The table lists the band gap and formation energy of 7 crystals of space group Pc, calculated with rev-vdW-DF2 in Quantum ESPRESSO 7.5. Only the mean atomic mass is taken from the formula. The calculations do not supply it.

| crystal | mean atomic mass (u) | band gap (eV) | formation energy (eV/atom) |
|---|---|---|---|
| Pd2TeSe3 | 96 | 0.00 | −0.248 |
| GeSnSeS | 76 | 0.85 | −0.406 |
| PdPtTeSe3 | 111 | 0.00 | −0.229 |
| Pd2Se3S | 80 | 0.00 | −0.274 |
| Ge4Se3S | 70 | 0.79 | −0.287 |
| Ge4TeSeS2 | 70 | 0.54 | −0.251 |
| Pd2SeS3 | 65 | 0.00 | −0.337 |

As a tendency, the mean atomic mass is higher where the formation energy is higher. Ge4Se3S breaks this tendency: its formation energy is higher than that of GeSnSeS (−0.287 eV/atom against −0.406 eV/atom), yet its mean atomic mass is lower (70 u against 76 u). Compare Pd2TeSe3 (formation energy −0.248 eV/atom, mean atomic mass 96 u) with Ge4TeSeS2 (formation energy −0.251 eV/atom, mean atomic mass 70 u): close in formation energy, clearly apart in mean atomic mass.